Crystals that contain silicon: formation energy, density and mean nearest-neighbour distance

For 11 crystals that contain silicon I calculated the formation energy, density and mean nearest-neighbour distance with PBEsol, running the calculations in VASP. The table lists the results. Unlike the other columns, the mean atomic mass needs no calculation beyond the formula.

```json
[
  {"crystal": "TaNbSi2 (Heusler)", "formation energy (eV/atom)": -0.2092, "density (g/cm³)": 8.97, "mean nearest-neighbour distance (Å)": 2.71, "mean atomic mass (u)": 82.5},
  {"crystal": "HfTiSi2 (Pmc2_1)", "formation energy (eV/atom)": -0.8498, "density (g/cm³)": 7.47, "mean nearest-neighbour distance (Å)": 2.52, "mean atomic mass (u)": 70.6},
  {"crystal": "PdSi2 (fluorite)", "formation energy (eV/atom)": -0.2853, "density (g/cm³)": 5.67, "mean nearest-neighbour distance (Å)": 2.49, "mean atomic mass (u)": 54.2},
  {"crystal": "Ti2NiPtSi2Ge2 (Pm)", "formation energy (eV/atom)": -0.4989, "density (g/cm³)": 7.75, "mean nearest-neighbour distance (Å)": 2.46, "mean atomic mass (u)": 68.9},
  {"crystal": "ZnCdSi2As4 (I-4)", "formation energy (eV/atom)": -0.1222, "density (g/cm³)": 4.91, "mean nearest-neighbour distance (Å)": 2.41, "mean atomic mass (u)": 66.7},
  {"crystal": "PtIrSi2 (Pm)", "formation energy (eV/atom)": -0.7925, "density (g/cm³)": 12.69, "mean nearest-neighbour distance (Å)": 2.41, "mean atomic mass (u)": 110.9},
  {"crystal": "ZrNi2IrSi4 (Pm)", "formation energy (eV/atom)": -0.6113, "density (g/cm³)": 7.64, "mean nearest-neighbour distance (Å)": 2.36, "mean atomic mass (u)": 64.1},
  {"crystal": "Zr3Si3P8 (P-6)", "formation energy (eV/atom)": -0.2362, "density (g/cm³)": 3.84, "mean nearest-neighbour distance (Å)": 2.36, "mean atomic mass (u)": 43.3},
  {"crystal": "Zn3SiGe2P6 (C2)", "formation energy (eV/atom)": -0.2113, "density (g/cm³)": 3.97, "mean nearest-neighbour distance (Å)": 2.31, "mean atomic mass (u)": 46.3},
  {"crystal": "Ca2AgAu3Si2S8 (P2)", "formation energy (eV/atom)": -0.7806, "density (g/cm³)": 5.19, "mean nearest-neighbour distance (Å)": 2.28, "mean atomic mass (u)": 68.2},
  {"crystal": "ZrNbSi2O8 (P-4m2)", "formation energy (eV/atom)": -2.4842, "density (g/cm³)": 5.17, "mean nearest-neighbour distance (Å)": 1.89, "mean atomic mass (u)": 30.7}
]
```

The density is highest for PtIrSi2, at 12.69 g/cm³, and lowest for Zr3Si3P8, at 3.84 g/cm³. Crystals with a higher mean atomic mass mostly have a higher density as well. ZnCdSi2As4 has a higher mean atomic mass than PdSi2 (66.7 u against 54.2 u), yet its density is lower (4.91 g/cm³ against 5.67 g/cm³). Compared with PdSi2, ZnCdSi2As4 is less dense although its atoms are heavier. Density equals the mean atomic mass divided by the volume per atom, and the volume per atom of ZnCdSi2As4 is 22.556 Å³, against 15.875 Å³ for PdSi2. That explains it.